For 11 elemental crystals, volume per atom and bulk modulus were calculated with r2SCAN+rVV10 using the unnamed code and are tabulated below.

| crystal | volume per atom (Å³) | bulk modulus (GPa) |
|---|---|---|
| S (P3_221) | 24.74 | 17 |
| Pd (fcc) | 14.72 | 196 |
| Si (Cmcm) | 21.59 | 86 |
| Au (fcc) | 17.22 | 168 |
| Si (R-3) | 18.06 | 89 |
| Si (I4/mmm) | 21.17 | 90 |
| Ag (fcc) | 16.91 | 114 |
| Co (fcc) | 10.71 | 223 |
| Si (Ia-3) | 18.26 | 94 |
| Si (P6_3/mmc) | 20.07 | 98 |
| Ti (bcc) | 17.72 | 102 |

In most cases a crystal with a larger volume per atom has a lower bulk modulus. The trend does not hold for Si (P6_3/mmc) and Si (R-3). Si (P6_3/mmc) has the larger volume per atom, 20.07 Å³ against 18.06 Å³, but its bulk modulus is higher, 98 GPa against 89 GPa. Co has the highest bulk modulus (223 GPa), S the lowest bulk modulus (17 GPa).